For 15 crystals that contain bromine we calculated effective electron mass, minimum direct gap, volume per atom and formation energy with r2SCAN, using VASP 6.6.1, and collected the results in the table.

```
crystal             structure  electron mass (mₑ)  minimum direct gap (eV)  volume per atom (Å³)  formation energy (eV/atom)
CsPbI2Br               P4/mmm               0.186                     1.75                47.938                      -1.402
CsCaIBr2               P4/mmm               0.651                     5.02                40.614                      -2.231
CsCaBr3      cubic perovskite               0.346                     5.45                37.281                      -2.366
Rb12IBr10Cl              C2/m               0.332                     4.51                35.519                      -2.047
CsGeBr2Cl                  Cm               0.250                     1.62                35.044                      -1.412
K2AgSbBr6               Fm-3m               0.278                     2.20                34.467                      -1.250
K2PdBr4                P4/mmm               0.817                     1.43                34.016                      -1.454
Cs2InAgBr6              Fm-3m               0.206                     0.73                33.886                      -1.485
CaBr2                  rutile               0.797                     5.01                33.789                      -2.426
KNaBr2                  P-3m1               0.362                     4.90                30.901                      -1.955
KAgBr2                  P-3m1               0.319                     2.93                29.331                      -1.266
TlCu2Br3                 Cmcm               0.550                     2.21                27.181                      -0.662
Sr2Br2O                  Cmmm               0.465                     4.05                26.734                      -2.577
Y2Br3N                   Ibam               1.269                     3.51                24.417                      -2.187
Cu3AgBr4                P-43m               0.190                     0.81                24.381                      -0.445
```

- There is a tendency for the minimum direct gap to be smaller in crystals whose formation energy is higher.
- The tendency does not hold for TlCu2Br3 and Cs2InAgBr6. The formation energy of TlCu2Br3 is higher, at -0.662 eV/atom against -1.485 eV/atom, but its minimum direct gap is larger: 2.21 eV against 0.73 eV.
- The largest minimum direct gap in the table belongs to CsCaBr3, at 5.45 eV. At the other end is Cs2InAgBr6, with 0.73 eV.